This table reports the density, Young's modulus, maximum zone-centre phonon frequency without LO shift and volume per atom of 11 crystals of space group Cm that contain sulfur, calculated with PBE+D3(BJ) using VASP 6.6.1.

| crystal | density (g/cm³) | Young's modulus (GPa) | max. phonon at Γ, no LO shift (cm⁻¹) | volume per atom (Å³) |
|---|---|---|---|---|
| In4Te2SeS | 5.4 | 34 | 263 | 31.5 |
| Sb4Te3Se2S | 6.2 | 61 | 212 | 28.3 |
| Al4Te2SeS | 3.7 | 39 | 454 | 26.7 |
| Ga4Te2SeS | 5.1 | 44 | 309 | 26.4 |
| Sn4Se5S3 | 5.4 | 52 | 295 | 24.7 |
| ZrHf2Se3S3 | 6.3 | 65 | 310 | 23.0 |
| ZnSnS2 | 4.9 | 54 | 305 | 21.1 |
| WMoTe2S2 | 8.1 | 103 | 403 | 20.5 |
| BeSnS2 | 4.0 | 46 | 562 | 19.7 |
| WMoSe3S | 7.9 | 103 | 398 | 19.2 |
| WMo3S8 | 5.9 | 111 | 467 | 17.2 |

At the upper end of the range of Young's modulus lies WMo3S8 with 111 GPa, and at the lower end In4Te2SeS with 34 GPa. In most cases, a higher density goes together with a higher Young's modulus. Compared with BeSnS2, In4Te2SeS has a higher density (5.4 g/cm³ vs. 4.0 g/cm³) and still a lower Young's modulus (34 GPa vs. 46 GPa), contrary to the trend. The tendency is also broken by ZrHf2Se3S3 and WMo3S8, since ZrHf2Se3S3, despite its higher density (6.3 g/cm³, compared with 5.9 g/cm³ for WMo3S8), has a Young's modulus of 65 GPa, which is lower than the 111 GPa of WMo3S8. A mean Young's modulus of 106 GPa is found for the 3 entries that contain molybdenum, while the remaining entries give 49 GPa.